Calculated values of birefringence, volume per atom and elastic constant C11 follow for 13 crystals that contain oxygen. Method: PBEsol. Program: VASP 6.6.1.

```
crystal,structure,"birefringence, extraordinary less ordinary index",volume per atom (Å³),C11 (GPa)
Ba2CuClO2,R-3m,-0.0914,24.2,76
LuScAl2O6,P-3m1,-0.0689,10.7,304
HfCdO3,R3c,-0.0607,12.6,322
ScAlGaBiO6,R3,-0.0379,10.9,315
Sc3Zn2GaO8,R-3m,-0.0300,11.5,281
BaSnO3,cubic perovskite,0.0000,14.0,284
KLaTi2O6,Fm-3m,0.0000,11.7,357
SiO2,Pa-3,0.0000,7.4,659
HfZn2O4,spinel,0.0000,11.5,208
ZnIn2O4,spinel,0.0000,12.7,212
AlInO3,R-3,0.0199,10.6,352
InPO4,P3_121,0.0231,14.0,27
Li2TaNbO6,R-3,0.1103,10.6,270
```

Li2TaNbO6 has the highest birefringence in the table, at 0.1103, and Ba2CuClO2 the lowest, at -0.0914. The volume per atom and the birefringence appear unrelated across this table.